### Calculated minimum direct gap, effective hole mass and formation energy for crystals that contain tin

The table below lists the minimum direct gap, effective hole mass and formation energy of 15 crystals that contain tin, all calculated with rVV10 in VASP.

| crystal | minimum direct gap (eV) | hole mass (mₑ) | formation energy (eV/atom) |
|---|---|---|---|
| Ge2SnPbSe4 (Pm) | 0.62 | 0.355 | -0.3610 |
| Ge4Sn4TeSe7 (Pm) | 0.69 | 0.464 | -0.3292 |
| Ge7SnSe7S (Pm) | 0.76 | 0.437 | -0.3004 |
| CdSn5S6 (Pm) | 0.81 | 0.429 | -0.5874 |
| PtSn2Se3S3 (Cm) | 0.93 | 0.362 | -0.4005 |
| Sn2SeS (Pmn2_1) | 0.96 | 0.298 | -0.5336 |
| Si4Sn4Te9S3 (P1) | 0.97 | 0.677 | -0.2259 |
| PtSn3S8 (P-3m1) | 1.25 | 2.060 | -0.4758 |
| GeSnS2 (Pmc2_1) | 1.33 | 0.719 | -0.5123 |
| HfSnN2F2 (P-4m2) | 1.49 | 1.633 | -1.7292 |
| SnO (Cmce) | 1.63 | 0.973 | -1.3483 |
| SnO (Pmn2_1) | 2.06 | 0.932 | -1.3879 |
| GeSnO2 (P4mm) | 2.08 | 1.134 | -1.3438 |
| Si2SnO6 (C2) | 3.11 | 2.900 | -2.3866 |
| GeSnF4 (P2_1) | 4.02 | 3.008 | -2.3427 |

There is a general tendency here: where the minimum direct gap is larger, the effective hole mass is usually larger as well. One exception is Sn2SeS against Ge4Sn4TeSe7: Sn2SeS has the larger minimum direct gap (0.96 eV against 0.69 eV), yet its effective hole mass is smaller, at 0.298 mₑ compared with 0.464 mₑ. GeSnF4 has the largest effective hole mass in the table, at 3.008 mₑ, while Sn2SeS has the smallest effective hole mass, at 0.298 mₑ.